# Table of band gap and electron affinity for films with (100) faces that contain oxygen

The table lists 12 films with (100) faces that contain oxygen. For each, it gives the band gap and electron affinity. The values were calculated with PBE in SIESTA. The geometries came from an earlier relaxation with PBEsol.

| crystal | crystal structure | film | band gap (eV) | electron affinity (eV) |
|---|---|---|---|---|
| KLaHf2O6(100) | I-42m | 5.7 Å | 3.9 | 1.1 |
| Y2O3(100) | C2/m | 11.3 Å | 3.7 | 1.2 |
| LaScO3(100) | Pnma | 5.8 Å | 3.6 | 1.6 |
| BaSrHf2O6(100) | I-42m | 8.7 Å | 3.7 | 1.9 |
| Sc2O3(100) | C2/m | 22.6 Å | 3.8 | 2.5 |
| ZrO2(100) | Pca2_1 | 7.9 Å | 3.6 | 3.6 |
| AlGaO3(100) | C2/m | 11.7 Å | 3.1 | 3.7 |
| MgZn4O5(100) | I-4 | 7.2 Å | 1.4 | 4.4 |
| MgGeO3(100) | – | 11 Å, O at the surface | 1.9 | 4.6 |
| Ga2O3(100) | C2/m | 17.9 Å | 2.2 | 4.8 |
| TiWO5(100) | Pmn2_1 | 5.7 Å | 1.6 | 5.2 |
| ZrGeO4(100) | Cmmm | 9.8 Å | 0.6 | 6.9 |

The largest electron affinity belonged to ZrGeO4(100). It came to 6.9 eV. The smallest belonged to KLaHf2O6(100), at 1.1 eV. A larger electron affinity generally went with a smaller band gap. This was a tendency, not a strict rule. Sc2O3(100) went against this. Its electron affinity was larger than that of LaScO3(100) (2.5 eV against 1.6 eV). Yet its band gap was larger: 3.8 eV against 3.6 eV.